**Crystals that contain aluminium: calculated effective hole mass, density and volume per atom**

The following table gives the effective hole mass, density and volume per atom of 13 crystals that contain aluminium, as calculated with PBE in VASP.

```
crystal      structure  hole mass (mₑ)  density (g/cm³)  volume per atom (Å³)
AlP3O9              Cc           3.010            2.772                12.161
La2CrAlO6          R-3           2.754            6.509                11.552
La2LuAlO6         P3m1           2.529            6.727                14.212
AlGa2InSe6          Cm           0.804            4.815                26.039
Al4Ga3BN8           Pm           0.686            4.367                10.456
AlGaS3             R-3           0.639            3.534                18.124
YSc2Al2N5          R3m           0.435            4.602                10.926
AlGa3P4           Pmm2           0.237            3.583                20.855
AlGa4P5            I-4           0.231            3.669                20.851
AlGa3In2P6          Cm           0.202            3.990                22.600
Al2Ga5As5P2        R3m           0.137            4.357                22.841
Al3InSb4          Amm2           0.110            4.473                31.683
AlInAs2          P-4m2           0.090            4.596                26.346
```

The effective hole mass and the volume per atom tended to move in opposite directions: where the effective hole mass was larger, the volume per atom was usually smaller. This did not hold for AlGa2InSe6 and AlGa4P5. The effective hole mass of AlGa2InSe6, 0.804 mₑ, exceeded that of AlGa4P5, 0.231 mₑ, but the volume per atom of AlGa2InSe6 was larger, at 26.039 Å³ against 20.851 Å³. Another exception involved AlP3O9 and Al4Ga3BN8. Although AlP3O9 had the larger effective hole mass, at 3.010 mₑ against 0.686 mₑ for Al4Ga3BN8, its volume per atom of 12.161 Å³ was larger than the 10.456 Å³ found for Al4Ga3BN8. Averaged over the 3 crystals that contain oxygen, the effective hole mass was 2.764 mₑ, compared with 0.357 mₑ for the remaining crystals. Of the crystals in the table, AlP3O9 had the largest effective hole mass, at 3.010 mₑ, and AlInAs2 the smallest, at 0.090 mₑ.